The table lists 10 crystals of space group P-6m2 with their maximum zone-centre phonon frequency without LO shift and minimum optical phonon frequency. All values were calculated with PET-MAD-S 1.6 in UPET 0.3.1.

| crystal | max. phonon at Γ, no LO shift (cm⁻¹) | min. optical phonon at Γ (cm⁻¹) |
|---|---|---|
| BaAgBi | 134.07 | 53 |
| ZrW9 | 210.15 | -44 |
| Pt4Si3Ge3 | 288.94 | 16 |
| HfGaAs2F | 298.28 | -51 |
| InAsS2 | 334.02 | -42 |
| Cu3BiAs2P | 345.58 | -121 |
| Ca2Sc2As2C | 397.52 | 71 |
| Sc5GaN6 | 685.10 | 129 |
| Al2InCuO4 | 773.52 | 64 |
| BeSiN2 | 1063.78 | -411 |

No clear connection between the maximum zone-centre phonon frequency without LO shift and the minimum optical phonon frequency can be seen here. By convention, imaginary phonon frequencies appear in the table with a negative sign. Such a frequency means that this form of the structure is not stable.